For this report I calculated the minimum direct gap, electron affinity and ionisation energy of 9 films with (010) faces with AM05, using SIESTA, and the results are collected in the table. The atomic positions and cell shapes come from a relaxation that I had done before with r2SCAN.

```json
[
  {"crystal": "OsP2(010)", "crystal structure": "Pnnm", "film": "11.8 Å", "minimum direct gap (eV)": 0.574, "electron affinity (eV)": 4.7, "ionisation energy (eV)": 5.23},
  {"crystal": "Ta2O5(010)", "crystal structure": "Pmmn", "film": "13.0 Å", "minimum direct gap (eV)": 1.956, "electron affinity (eV)": 4.5, "ionisation energy (eV)": 5.41},
  {"crystal": "ZnSiAsP(010)", "crystal structure": "Cc", "film": "3.9 Å", "minimum direct gap (eV)": 1.324, "electron affinity (eV)": 4.2, "ionisation energy (eV)": 5.47},
  {"crystal": "Al4GaSb5(010)", "crystal structure": "Imm2", "film": "10.9 Å", "minimum direct gap (eV)": 1.254, "electron affinity (eV)": 4.0, "ionisation energy (eV)": 4.58},
  {"crystal": "Pb3TeSe2(010)", "crystal structure": "C2/c", "film": "13.2 Å", "minimum direct gap (eV)": 0.822, "electron affinity (eV)": 3.8, "ionisation energy (eV)": 4.64},
  {"crystal": "Ge2Sb2Te5(010)", "crystal structure": "Cm", "film": "6.0 Å", "minimum direct gap (eV)": 0.722, "electron affinity (eV)": 3.7, "ionisation energy (eV)": 4.44},
  {"crystal": "ZrTiO4(010)", "crystal structure": "P2_1/m", "film": "7.7 Å", "minimum direct gap (eV)": 3.730, "electron affinity (eV)": 3.5, "ionisation energy (eV)": 7.21},
  {"crystal": "Si2Ge3Sn(010)", "crystal structure": "Imm2", "film": "12.1 Å, H-capped", "minimum direct gap (eV)": 0.704, "electron affinity (eV)": 3.3, "ionisation energy (eV)": 4.02},
  {"crystal": "Y2Si2O7(010)", "crystal structure": "P2_1/c", "film": "16.2 Å", "minimum direct gap (eV)": 4.395, "electron affinity (eV)": 1.8, "ionisation energy (eV)": 6.20}
]
```

Crystals with a higher ionisation energy mostly have a larger minimum direct gap as well, though this is a tendency and not a strict rule. For OsP2(010) and Al4GaSb5(010), the relation is reversed. The ionisation energy of OsP2(010) is higher (5.23 eV against 4.58 eV), but its minimum direct gap is smaller (0.574 eV against 1.254 eV).

For the 3 crystals that contain oxygen, I got a mean minimum direct gap of 3.360 eV, compared with 0.900 eV for all other crystals in the table. At the top of the range for minimum direct gap is Y2Si2O7(010) with 4.395 eV, and at the bottom is OsP2(010) with 0.574 eV.